The following table contains calculated values of the lattice parameter c and lattice parameter b for 8 crystals of space group Aem2 that contain arsenic. The calculations were performed in UPET with PET-OMAD-S.

| crystal | c (Å) | b (Å) |
|---|---|---|
| ZnGeAs2 | 11.218 | 8.03 |
| CdSiAs2 | 11.221 | 8.25 |
| CdGeAs2 | 11.465 | 8.40 |
| MgGa2SiAs4 | 11.551 | 7.98 |
| Cd2SiSnAs4 | 11.567 | 8.47 |
| AlIn3AsP3 | 11.626 | 8.23 |
| CdSnAs2 | 12.069 | 8.64 |
| CdPbAs2 | 12.344 | 8.77 |

At 8.77 Å, the lattice parameter b of CdPbAs2 is the largest in this set. That of MgGa2SiAs4, at 7.98 Å, is the smallest. In general, crystals with a larger lattice parameter c also have a larger lattice parameter b, although the relation is not strict. The tendency is not followed by MgGa2SiAs4 and CdSiAs2. Here MgGa2SiAs4 has the larger lattice parameter c, 11.551 Å compared with 11.221 Å, while its lattice parameter b of 7.98 Å is smaller than the value of 8.25 Å for CdSiAs2. A second exception is given by AlIn3AsP3 and CdGeAs2. Of the two, the larger lattice parameter c belongs to AlIn3AsP3 (11.626 Å, against 11.465 Å for CdGeAs2), while its lattice parameter b of 8.23 Å is nonetheless smaller than the 8.40 Å of CdGeAs2. Separating the 5 crystals that contain cadmium from the rest gives mean lattice parameters b of 8.51 Å and 8.08 Å, respectively.